# Longitudinal speed of sound, maximum zone-centre phonon frequency without LO shift, Young's modulus and elastic constant C13 of crystals that contain silicon

The table lists the longitudinal speed of sound, maximum zone-centre phonon frequency without LO shift, Young's modulus and elastic constant C13 of 6 crystals that contain silicon. All values were calculated with PBEsol in SIESTA.

```
crystal         longitudinal speed of sound (km/s)  max. phonon at Γ, no LO shift (cm⁻¹)  Young's modulus (GPa)  C13 (GPa)
WSi (WC type)                                5.624                                 410.0                    293        199
WSiGe (I4mm)                                 6.261                                 373.2                    396        100
Si3Sn (P-4m2)                                6.131                                 459.1                    113         52
LiCuSi (P-62m)                               5.817                                 449.4                     96         48
CaCuSi (P-62m)                               5.807                                 350.3                    114         55
Si5Pb (P3m1)                                 5.346                                 475.5                     93         39
```

The elastic constant C13 and the Young's modulus tend to go together. A higher elastic constant C13 mostly comes with a higher Young's modulus. An exception appears with WSi and WSiGe. Of the two, WSi has the higher elastic constant C13: 199 GPa versus 100 GPa. Its Young's modulus, however, is lower: 293 GPa versus 396 GPa. The Young's modulus is highest for WSiGe (396 GPa). It is lowest for Si5Pb (93 GPa).